Table of computed lattice parameter a and maximum atomic spin moment for crystals of space group P4/mmm that contain nitrogen

We report the lattice parameter a and maximum atomic spin moment of 9 crystals of space group P4/mmm that contain nitrogen. Every value results from a calculation with r2SCAN in VASP.

<table>
<tr><th>crystal</th><th>a (Å)</th><th>max. spin moment of an atom (μB)</th></tr>
<tr><td>ZrCrN2</td><td>3.1464</td><td>3.1</td></tr>
<tr><td>ZrVN2</td><td>3.1365</td><td>1.9</td></tr>
<tr><td>HfCrN2</td><td>3.1103</td><td>3.0</td></tr>
<tr><td>ZrNbV2N4</td><td>3.1002</td><td>1.9</td></tr>
<tr><td>NbCrN2</td><td>3.0872</td><td>3.1</td></tr>
<tr><td>HfNbV2N4</td><td>3.0814</td><td>1.8</td></tr>
<tr><td>TaVN2</td><td>3.0711</td><td>2.0</td></tr>
<tr><td>TaCrN2</td><td>3.0668</td><td>3.0</td></tr>
<tr><td>TiCrN2</td><td>2.9780</td><td>2.7</td></tr>
</table>

The series TiCrN2 2.7 μB, ZrCrN2 3.1 μB, HfCrN2 3.0 μB differs in one element only, taken down a group, yet its maximum atomic spin moment goes up and down. The entries do not reveal a consistent dependence of the maximum atomic spin moment on the lattice parameter a.